For 11 crystals of space group R3m, the elastic constant C12, Poisson's ratio and Young's modulus were computed with SevenNet-0 using SevenNet, and the results are collected in the following table.

```
crystal      C12 (GPa)  Poisson's ratio  Young's modulus (GPa)
Al2Ga5Sb4P3         34           0.3379                  45.46
Ca2ClF3             35           0.2983                  58.99
YAgTeO              37           0.4222                  20.30
MgZnCd2S4           41           0.3448                  52.17
Al2In3As4P          42           0.3320                  51.32
ZnCdO2              80           0.3889                  71.16
Mg2Zn3O5            94           0.3504                 111.85
Hf5AlSiC3          104           0.3064                 185.60
CaTiO2F2           137           0.3948                  79.75
GeSnCO             146           0.4108                  55.09
HfTiC2             153           0.4114                  88.66
```

- The elastic constants C12 roughly follow the Young's moduli, with the higher elastic constants C12 found mostly among the crystals of higher Young's modulus.
- Compare Ca2ClF3 and Al2In3As4P: the Young's modulus is higher for Ca2ClF3 (58.99 GPa against 51.32 GPa), whereas the elastic constant C12 of Ca2ClF3 is lower (35 GPa against 42 GPa). This does not follow the tendency.
- The lowest Young's modulus was calculated for YAgTeO, 20.30 GPa, whereas Hf5AlSiC3 reaches the highest Young's modulus in the set, 185.60 GPa.
- The 3 crystals that contain carbon have a mean Young's modulus of 109.78 GPa, against 61.38 GPa for the rest.

It cannot be concluded from these calculations that all of the crystals can be prepared, and some of them exist only on paper.